The following 11 crystals of space group Pmmm are listed with their mean nearest-neighbour distance and density, as calculated with PBEsol in the program Quantum ESPRESSO 7.5.

```
crystal     mean nearest-neighbour distance (Å)  density (g/cm³)
HfTiV2Si4                                 2.518              6.5
Pd3Pt3Si2                                 2.695             14.1
YGa3N4                                    2.141              6.8
MgScB4                                    2.010              3.2
MnAl4Co2Ni                                2.457              6.1
Sc3GaN4                                   2.188              5.0
YIn3N4                                    2.335              7.8
RbMgHBr2                                  2.556              3.8
Si2SnCO8                                  1.770              4.9
Nb4As3C                                   2.398              7.7
RbPbI2Br                                  3.264              4.8
```

There is no obvious connection here between the mean nearest-neighbour distance and the density. Of the crystals in the table, RbPbI2Br has the largest mean nearest-neighbour distance at 3.264 Å, and Si2SnCO8 has the smallest, at 1.770 Å.